# Computed density and mean nearest-neighbour distance for crystals that contain silver

Values for density and mean nearest-neighbour distance of 9 crystals that contain silver come from PBE calculations run in GPAW 26.7.0. Mean atomic masses are from the formulas, not from the runs.

```
crystal             density (g/cm³)  mean nearest-neighbour distance (Å)  mean atomic mass (u)
Na3Li4AgS4 (P-43m)             2.37                                 2.66                 27.74
LaAgSeO (P3m1)                 5.92                                 2.48                 85.44
SrAg4As2 (R-3m)                7.40                                 2.78                 95.56
ZrCu2Ag (Heusler)              8.53                                 2.74                 81.55
In3Ni4Ag3 (P2/m)               8.68                                 2.60                 90.28
CdAg3 (P6_3/mmc)               9.80                                 2.94                109.00
TlCdAg2 (Pmm2)                10.42                                 3.00                133.13
SrAg2Au3 (Cmmm)               11.18                                 2.92                149.04
Hf2Ag (I4/mmm)                12.35                                 3.02                154.95
```

At 3.02 Å, the mean nearest-neighbour distance of Hf2Ag is the largest here. The mean nearest-neighbour distance of LaAgSeO, 2.48 Å, is the smallest. Crystals with a higher mean atomic mass mostly have a larger mean nearest-neighbour distance too. LaAgSeO breaks the pattern relative to Na3Li4AgS4, with a higher mean atomic mass (85.44 u vs 27.74 u) but a smaller mean nearest-neighbour distance (2.48 Å vs 2.66 Å). Another exception is In3Ni4Ag3 against ZrCu2Ag. The mean atomic mass of In3Ni4Ag3 is higher, 90.28 u against 81.55 u, but its mean nearest-neighbour distance of 2.60 Å is smaller than the 2.74 Å of ZrCu2Ag.